# Calculated density of states near the Fermi level and maximum atomic spin moment for crystals that contain selenium

The values in the table were obtained from PBEsol calculations in Quantum ESPRESSO 7.5 and cover the density of states near the Fermi level and maximum atomic spin moment of 6 crystals that contain selenium. All structures used here had first been relaxed with PBE+D3(BJ). Unlike the other columns, the mean atomic mass did not come from the calculations. It followed directly from the formula.

| crystal | structure | mean atomic mass (u) | DOS within 0.2 eV of the Fermi level (states/eV per atom) | max. spin moment of an atom (μB) |
|---|---|---|---|---|
| TaVSe2S2 | P3m1 | 75.7 | 0.64 | 0.7 |
| VInSe4 | P2/m | 80.3 | 0.55 | 0.4 |
| TaReSe2S2 | P3m1 | 98.2 | 0.78 | 0.0 |
| ReWSe4 | P-6m2 | 114.3 | 0.55 | 0.0 |
| ReTeSe | P-6m2 | 130.9 | 0.91 | 0.3 |
| Re2Te3Se | P3m1 | 139.0 | 0.96 | 0.3 |

The density of states near the Fermi level and the mean atomic mass mostly rose together: crystals with a higher density of states near the Fermi level generally showed a higher mean atomic mass. Against this tendency, TaVSe2S2 had a higher density of states near the Fermi level than ReWSe4 (0.64 states/eV per atom against 0.55 states/eV per atom) but a mean atomic mass that was lower (75.7 u against 114.3 u).